## Results for point defects in crystals that contain nitrogen: change in volume per atom and distance to the site's neighbours

The table lists the change in volume per atom and distance to the site's neighbours of 6 point defects in crystals that contain nitrogen, calculated with MACE-MPA-0 in MACE 0.3.16.

| crystal | crystal structure | defect | change in volume (%) | mean distance to neighbours (Å) |
|---|---|---|---|---|
| ScN | I4/mmm | 12.5% Ge, −3% biaxial strain in the (001) plane | 4.9 | 2.378 |
| Al2Ga3InN6 | Cm | 16.7% Mn | 0.9 | 2.033 |
| Ga3InN4 | Pc | 6.25% C | 0.5 | 2.019 |
| Hf3TiN4 | C2/m | Zr-doped, +1.5% biaxial strain in the (010) plane, cell of 32 atoms | 0.2 | 2.303 |
| ScTaN2 | P6_3/mmc | O-doped, cell of 32 atoms | 0.0 | 2.258 |
| Sc3GaN4 | R-3m | Co-doped, cell of 32 atoms | −0.8 | 2.129 |

The largest distance to the site's neighbours belongs to ScN with 12.5% Ge (2.378 Å), the smallest to Ga3InN4 with 6.25% C (2.019 Å). We find no clear link between the change in volume per atom and the distance to the site's neighbours in this set. Averaged over the 3 crystals that contain gallium, the distance to the site's neighbours is 2.060 Å, compared with 2.313 Å for the rest.